Computed values of density of states near the Fermi level, degree of spin polarisation near the Fermi level and net spin moment per atom for crystals of two elements

The density of states near the Fermi level, degree of spin polarisation near the Fermi level and net spin moment per atom of 14 crystals of two elements were calculated with LDA by means of VASP 6.6.1. The values are reported in the table below. All calculations were performed on structures that had been relaxed with PBEsol beforehand. It should be borne in mind that the mean atomic mass is determined by the chemical formula alone and was not calculated.

| crystal | mean atomic mass (u) | DOS within 0.2 eV of the Fermi level (states/eV per atom) | degree of spin polarisation (%) | net moment per atom (μB) |
|---|---|---|---|---|
| Fe4Co (I4/mmm) | 56.5 | 0.975 | 11.1 | 2.2 |
| MnFe5 (P2/m) | 55.7 | 1.191 | 37.6 | 1.8 |
| Fe2Ni (Cmme) | 56.8 | 1.156 | 3.8 | 1.6 |
| Fe3Ge (P6_3/mmc) | 60.0 | 1.028 | 19.5 | 1.5 |
| MnFe (P4/nmm) | 55.4 | 1.450 | 42.0 | 1.4 |
| Fe4N (P-43m) | 47.5 | 1.443 | 39.8 | 1.3 |
| Co6Cu (R-3m) | 59.6 | 1.071 | 64.3 | 1.3 |
| Co2Cu (I4/mmm) | 60.5 | 1.401 | 77.3 | 1.1 |
| MnAs (Pnma) | 64.9 | 0.574 | 49.7 | 0.8 |
| CoCu (R-3m) | 61.2 | 1.128 | 62.9 | 0.7 |
| FeGe (P6/mmm) | 64.2 | 0.905 | 63.9 | 0.6 |
| Mn3Ga (I4/mmm) | 58.6 | 1.053 | 41.2 | 0.4 |
| AlNi7 (I4/mmm) | 54.7 | 1.375 | 61.8 | 0.3 |
| V3Se4 (C2/m) | 67.0 | 0.665 | 3.9 | 0.2 |

- Among the crystals listed, MnFe has the highest density of states near the Fermi level, at 1.450 states/eV per atom, whereas the lowest density of states near the Fermi level, 0.574 states/eV per atom, belongs to MnAs.
- The density of states near the Fermi level and the mean atomic mass are broadly related in the opposite sense, a higher density of states near the Fermi level usually going with a lower mean atomic mass.
- The tendency does not hold for Co2Cu and Fe4Co. Here Co2Cu has the higher density of states near the Fermi level (1.401 states/eV per atom, against 0.975 states/eV per atom for Fe4Co), but its mean atomic mass, 60.5 u, is higher than the 56.5 u found for Fe4Co.